# Results: lattice parameter a and density for crystals with the rock-salt structure

I ran BLYP calculations in the unnamed code for 19 crystals with the rock-salt structure and collected their lattice parameter a and density in the table below. The mean atomic mass column comes straight from the formula, not from the calculations.

| crystal | mean atomic mass (u) | a (Å) | density (g/cm³) |
|---|---|---|---|
| PbTe | 167.4 | 6.74 | 7.3 |
| LaSb | 130.3 | 6.68 | 5.8 |
| LaSe | 108.9 | 6.23 | 6.0 |
| CsBr | 106.4 | 7.56 | 3.3 |
| SnAs | 96.8 | 5.96 | 6.1 |
| TaC | 96.5 | 4.52 | 13.8 |
| HfN | 96.2 | 4.60 | 13.2 |
| LaP | 84.9 | 6.16 | 4.8 |
| BaS | 84.7 | 6.54 | 4.0 |
| KI | 83.0 | 7.33 | 2.8 |
| MnSe | 67.0 | 5.52 | 5.3 |
| CdO | 64.2 | 4.83 | 7.6 |
| ScAs | 59.9 | 5.56 | 4.6 |
| ZrN | 52.6 | 4.65 | 7.0 |
| SrO | 51.8 | 5.25 | 4.8 |
| CuS | 47.8 | 5.01 | 5.0 |
| CoO | 37.5 | 4.30 | 6.2 |
| TiC | 29.9 | 4.38 | 4.7 |
| TiH | 24.4 | 4.23 | 4.3 |

Sorting by mean atomic mass roughly sorts by lattice parameter a too, since higher mean atomic masses tend to come with larger lattice parameters a. One pair that does not fit is TaC (mean atomic mass 96.5 u, lattice parameter a 4.52 Å) and ScAs (mean atomic mass 59.9 u, lattice parameter a 5.56 Å). The mean atomic mass of TaC is higher, and still its lattice parameter a is smaller. Mean lattice parameter a: 4.79 Å for the 3 crystals that contain oxygen, 5.73 Å for the others. For SnAs I get a mean atomic mass of 96.8 u and for HfN one of 96.2 u, so nearly the same. Their lattice parameters a, 5.96 Å and 4.60 Å, are clearly apart. CsBr has the largest lattice parameter a in the table, 7.56 Å, and TiH has the smallest lattice parameter a, 4.23 Å. The densities are BLYP values. Because BLYP usually gives slightly larger volumes than measured, they are probably slightly low.